The table lists outward shift of the neighbours, defect formation energy and gap between filled and empty levels for 9 sulfur vacancies, calculated with PBE in the unnamed plane-wave code.

```
crystal,crystal structure,defect,mean outward shift of neighbours (Å),defect formation energy (eV),gap between filled and empty levels (eV)
PtSn2Se3S3,–,"S vacancy (site 1 of 3), sheet, cell of 26 atoms",0.09,1.6,0.27
KCrP2S7,C2,"S vacancy (site 4 of 4), cell of 32 atoms",-0.22,1.0,1.09
Zn2SeS,P3m1,"S vacancy (site 1 of 2), cell of 31 atoms",-0.07,3.5,1.54
Al2S3,P6_1,"S vacancy (site 2 of 3), cell of 29 atoms",-0.08,1.0,2.28
CrAl3Cd2S8,R-3m,"S vacancy (next to 3 Al and 1 Cd), cell of 27 atoms",-0.23,2.8,0.70
Cd5SeS4,R3m,"S vacancy (site 1 of 4), cell of 29 atoms",-0.24,2.7,0.99
Cd2SeS,Pm,"S vacancy (site 4 of 4), cell of 31 atoms",-0.22,2.5,1.09
Ga4In2SeS5,–,"S vacancy (site 1 of 5), sheet, cell of 35 atoms",-0.16,3.0,0.72
Be4Se3S,P-43m,"S vacancy, cell of 63 atoms",-0.08,5.2,1.90
```

The outward shift of the neighbours spans from -0.24 Å for the S vacancy in Cd5SeS4 to 0.09 Å for the S vacancy in PtSn2Se3S3. In this set, the gap between filled and empty levels does not follow the outward shift of the neighbours in any clear way.

Defect energies are for neutral defects, with atoms exchanged with the pure elements.